I calculated the ionisation energy, band gap and electron affinity of 15 films with (11-20) faces with PBE, using VASP, and put the results in the table below. I took the crystal structures from an earlier relaxation with PBEsol and did not relax them again.

| crystal | crystal structure | film | ionisation energy (eV) | band gap (eV) | electron affinity (eV) |
|---|---|---|---|---|---|
| ZnS(11-20) | wurtzite | 3.8 Å | 6.264 | 3.19 | 3.08 |
| SiC(11-20) | wurtzite | 7.7 Å, H-capped | 5.170 | 3.06 | 2.11 |
| AlH3(11-20) | R-3c | 11.0 Å | 6.577 | 2.08 | 4.50 |
| SiGe3(11-20) | P3m1 | 5.9 Å, H-capped | 5.015 | 1.98 | 3.03 |
| Cd2SeS(11-20) | P3m1 | 6.3 Å | 5.915 | 1.93 | 3.99 |
| AlInSbAs(11-20) | R3m | 4.3 Å | 5.112 | 1.46 | 3.65 |
| Li4PCl(11-20) | R-3m | 10.5 Å | 4.037 | 1.28 | 2.76 |
| ScGaN2(11-20) | R3m | 5.0 Å | 4.254 | 1.19 | 3.06 |
| ZnSiN2(11-20) | P3m1 | 9.1 Å | 5.098 | 1.09 | 4.01 |
| Sr2PH(11-20) | P3m1 | 6.6 Å | 3.164 | 1.06 | 2.11 |
| Al2GaP3(11-20) | P3m1 | 9.7 Å | 5.582 | 0.97 | 4.61 |
| Al2PN(11-20) | R3m | 5.2 Å | 5.192 | 0.84 | 4.35 |
| Al2GaAs3(11-20) | P3m1 | 10.0 Å | 5.178 | 0.73 | 4.45 |
| Al3AsP2(11-20) | P3m1 | 5.9 Å | 5.476 | 0.34 | 5.14 |
| BaHfN2(11-20) | R3m | 5.5 Å | 2.729 | 0.18 | 2.55 |

SiC(11-20) and ZnSiN2(11-20) are a good example that a similar ionisation energy doesn't mean a similar electron affinity. The ionisation energy values are 5.170 eV and 5.098 eV, the electron affinity values 2.11 eV and 4.01 eV. As a rough trend, the entries with a higher ionisation energy also have a larger electron affinity.

One case that doesn't fit is ZnS(11-20) compared with Al2GaAs3(11-20). The ionisation energy of ZnS(11-20) is 6.264 eV and that of Al2GaAs3(11-20) is 5.178 eV, but the electron affinity of ZnS(11-20) (3.08 eV) is smaller than the 4.45 eV of Al2GaAs3(11-20). Another exception is SiC(11-20): its ionisation energy is higher than that of ScGaN2(11-20) (5.170 eV against 4.254 eV), yet its electron affinity is smaller (2.11 eV against 3.06 eV). The 6 crystals that contain aluminium have a mean electron affinity of 4.45 eV, the others one of 2.97 eV.